In this section I turn to 8 point defects in crystals that contain copper. Their maximum shift of a host atom, defect formation energy, density of states near the Fermi level and outward shift of the neighbours, as listed below, come from calculations with PBE that I carried out in VASP 6.6.1.

```
crystal     crystal structure                                                                          defect  max. shift of a host atom (Å)  defect formation energy (eV)  DOS within 0.4 eV of the Fermi level (states/eV per atom)  mean outward shift of neighbours (Å)
Sr2CuO3                  Immm                                                    Sr vacancy, cell of 29 atoms                            0.2                          5.67                                                       0.18                                   0.2
LuAl8Cu4               I4/mmm                                             Al-on-Cu antisite, cell of 26 atoms                            0.1                          1.26                                                       0.34                                   0.0
LiCu3                  I4/mmm                                      Cu vacancy (site 2 of 2), cell of 31 atoms                            0.1                          0.94                                                       0.32                                   0.0
Al2Cu               CdI2 type                                                    Cu vacancy, cell of 26 atoms                            0.1                          0.81                                                       0.29                                   0.0
La2CuAgSb4              P-4m2                               Ag-on-Sb antisite (site 2 of 3), cell of 32 atoms                            0.1                          0.73                                                       0.27                                   0.0
CuPt3              Cu3Au type                                                    Cu vacancy, cell of 31 atoms                            0.0                          0.68                                                       0.90                                   0.0
Mg2Cu3Au                 R-3m  Au-on-Cu antisite, −0.75% biaxial strain in the (0001) plane, cell of 24 atoms                            0.1                         -0.22                                                       0.38                                   0.0
Al7Cu                    Cmmm                    Cu-on-Al antisite (next to 11 Al and 1 Cu), cell of 32 atoms                            0.2                         -0.26                                                       0.38                                   0.0
```

A higher density of states near the Fermi level goes, in most cases, with a lower defect formation energy. Consider the Al-on-Cu antisite in LuAl8Cu4 and the Ag-on-Sb antisite in La2CuAgSb4. The density of states near the Fermi level is 0.34 states/eV per atom for the Al-on-Cu antisite in LuAl8Cu4 and 0.27 states/eV per atom for the Ag-on-Sb antisite in La2CuAgSb4, so the Al-on-Cu antisite in LuAl8Cu4 has the higher density of states near the Fermi level. Its defect formation energy, however, is higher: 1.26 eV, as against 0.73 eV. The defect formation energy ranges from -0.26 eV for the Cu-on-Al antisite in Al7Cu to 5.67 eV for the Sr vacancy in Sr2CuO3.

The defects are neutral, and their energies are for atoms exchanged with the pure elements.